### Calculated change in volume per atom and density of states near the Fermi level of point defects in crystals that contain arsenic

For each of 10 point defects in crystals that contain arsenic, the workflow calculated the change in volume per atom and density of states near the Fermi level with r2SCAN, using VASP 6.6.1. The results are collected in the following table.

| crystal | crystal structure | defect | change in volume (%) | DOS within 0.4 eV of the Fermi level (states/eV per atom) |
|---|---|---|---|---|
| B2AsN | Pm | 16.7% Si | 31.525 | 0.13 |
| B4AsN3 | P3m1 | 16.7% C | 11.296 | 0.06 |
| Al2AsN | P3m1 | Si-doped, cell of 36 atoms | 3.854 | 0.11 |
| Rh2As | antifluorite | 12.5% Sb | 2.084 | 0.38 |
| NiAs2 | Pnnm | Cu-doped, cell of 24 atoms | 1.247 | 0.36 |
| In3AsP2 | I4/mmm | 6.67% Pb | 0.911 | 0.46 |
| NiAsSe | P2_13 | Ge-doped, cell of 24 atoms | -0.304 | 0.47 |
| PtAs | NiAs type | 25% Ge | -1.064 | 0.42 |
| SrCu2As2 | P-3m1 | 16.7% S | -1.376 | 0.61 |
| ThSc3As4 | Pm-3m | Ta-doped, cell of 32 atoms | -4.043 | 0.27 |

Across the table, crystals with a higher density of states near the Fermi level mostly have a smaller change in volume per atom, although the link is not strict. The comparison between In3AsP2 with 6.67% Pb and Ta-doped ThSc3As4 departs from this pattern, since In3AsP2 with 6.67% Pb has the higher density of states near the Fermi level, 0.46 states/eV per atom against 0.27 states/eV per atom, while its change in volume per atom is larger, 0.911 % against -4.043 %. If the crystals that contain nitrogen are taken separately, their 3 values of density of states near the Fermi level average 0.10 states/eV per atom, whereas the others average 0.42 states/eV per atom. Of the crystals in the table, SrCu2As2 with 16.7% S has the highest density of states near the Fermi level, at 0.61 states/eV per atom, and B4AsN3 with 16.7% C the lowest density of states near the Fermi level, at 0.06 states/eV per atom.